So far, 17 crystals that contain silicon have been calculated with PBEsol in ABINIT 10.8.3, and their formation energy and mean nearest-neighbour distance are listed in the table. The mean atomic mass is not a calculated result but follows from the formula.

```json
[
  {"crystal": "SiC2O6", "structure": "C2", "mean atomic mass (u)": 16.5, "formation energy (eV/atom)": -1.56, "mean nearest-neighbour distance (Å)": 1.399},
  {"crystal": "TiSi2GeO8", "structure": "Immm", "mean atomic mass (u)": 25.4, "formation energy (eV/atom)": -2.56, "mean nearest-neighbour distance (Å)": 1.813},
  {"crystal": "NaSi", "structure": "C2/c", "mean atomic mass (u)": 25.5, "formation energy (eV/atom)": -0.01, "mean nearest-neighbour distance (Å)": 2.658},
  {"crystal": "SiGeO4", "structure": "P2_12_12", "mean atomic mass (u)": 27.5, "formation energy (eV/atom)": -2.21, "mean nearest-neighbour distance (Å)": 1.804},
  {"crystal": "SiGeSnCO8", "structure": "Imm2", "mean atomic mass (u)": 30.0, "formation energy (eV/atom)": -1.57, "mean nearest-neighbour distance (Å)": 1.577},
  {"crystal": "ZrSiO4", "structure": "Cmmm", "mean atomic mass (u)": 30.6, "formation energy (eV/atom)": -2.94, "mean nearest-neighbour distance (Å)": 1.850},
  {"crystal": "Na2CdSiO4", "structure": "Pmm2", "mean atomic mass (u)": 31.3, "formation energy (eV/atom)": -1.65, "mean nearest-neighbour distance (Å)": 2.016},
  {"crystal": "CaSi2", "structure": "fluorite", "mean atomic mass (u)": 32.1, "formation energy (eV/atom)": 0.44, "mean nearest-neighbour distance (Å)": 2.815},
  {"crystal": "SiGe", "structure": "P3m1", "mean atomic mass (u)": 50.4, "formation energy (eV/atom)": 0.02, "mean nearest-neighbour distance (Å)": 2.385},
  {"crystal": "SnGeSiC", "structure": "Pmm2", "mean atomic mass (u)": 57.9, "formation energy (eV/atom)": 0.41, "mean nearest-neighbour distance (Å)": 2.111},
  {"crystal": "ZrSi", "structure": "P6_3/mmc", "mean atomic mass (u)": 59.7, "formation energy (eV/atom)": -0.24, "mean nearest-neighbour distance (Å)": 2.624},
  {"crystal": "ZrSi", "structure": "zinc blende", "mean atomic mass (u)": 59.7, "formation energy (eV/atom)": 0.48, "mean nearest-neighbour distance (Å)": 2.603},
  {"crystal": "Si2GeSn", "structure": "P3m1", "mean atomic mass (u)": 61.9, "formation energy (eV/atom)": 0.13, "mean nearest-neighbour distance (Å)": 2.450},
  {"crystal": "Ru4Si3C", "structure": "R3", "mean atomic mass (u)": 62.6, "formation energy (eV/atom)": -0.27, "mean nearest-neighbour distance (Å)": 2.193},
  {"crystal": "SiGePbC", "structure": "R3m", "mean atomic mass (u)": 80.0, "formation energy (eV/atom)": 0.28, "mean nearest-neighbour distance (Å)": 2.203},
  {"crystal": "W2SiGe", "structure": "P-6m2", "mean atomic mass (u)": 117.1, "formation energy (eV/atom)": 0.00, "mean nearest-neighbour distance (Å)": 2.516},
  {"crystal": "SiPb", "structure": "zinc blende", "mean atomic mass (u)": 117.6, "formation energy (eV/atom)": 0.46, "mean nearest-neighbour distance (Å)": 2.681}
]
```

Where the mean nearest-neighbour distance is larger, the formation energy is usually higher too. Against this trend, ZrSi (P6_3/mmc) has a larger mean nearest-neighbour distance than SnGeSiC (2.624 Å and 2.111 Å), but its formation energy of -0.24 eV/atom is lower than the 0.41 eV/atom of SnGeSiC. Among these crystals, CaSi2 has the largest mean nearest-neighbour distance (2.815 Å) and SiC2O6 the smallest (1.399 Å).